This table gives 13 crystals that contain zinc with their Young's modulus and elastic constant C11, calculated in CP2K with rev-vdW-DF2.

| crystal | Young's modulus (GPa) | C11 (GPa) |
|---|---|---|
| ZnCd3Te4 (P3m1) | 37.1 | 57.6 |
| ZnSnS2 (R3m) | 37.6 | 84.1 |
| ZnCd3Se3S (R3m) | 43.8 | 78.2 |
| ZnTe (zinc blende) | 54.0 | 63.2 |
| Zn3CdS4 (P-43m) | 59.3 | 87.2 |
| Mg2ZnAg (Heusler) | 60.7 | 66.3 |
| LaZn (CsCl type) | 66.4 | 72.9 |
| Zn2SeS (P-4m2) | 75.1 | 111.4 |
| YZn (CsCl type) | 86.2 | 94.3 |
| LuZn (CsCl type) | 96.4 | 99.1 |
| Sc2ZnPd (Heusler) | 104.7 | 136.3 |
| ScZn (CsCl type) | 110.5 | 108.1 |
| ZrZn (CsCl type) | 122.8 | 144.2 |

Young's modulus tends to be higher where elastic constant C11 is higher. Compare ZnSnS2 and Mg2ZnAg. ZnSnS2 has a higher elastic constant C11 (84.1 GPa vs 66.3 GPa), but its Young's modulus is lower: 37.6 GPa vs 60.7 GPa. The elastic constant C11 of ZrZn, 144.2 GPa, is the highest in the table. That of ZnCd3Te4, 57.6 GPa, is the lowest. Crystals that contain cadmium (3 of them) average 74.3 GPa in elastic constant C11. The others average 98.0 GPa.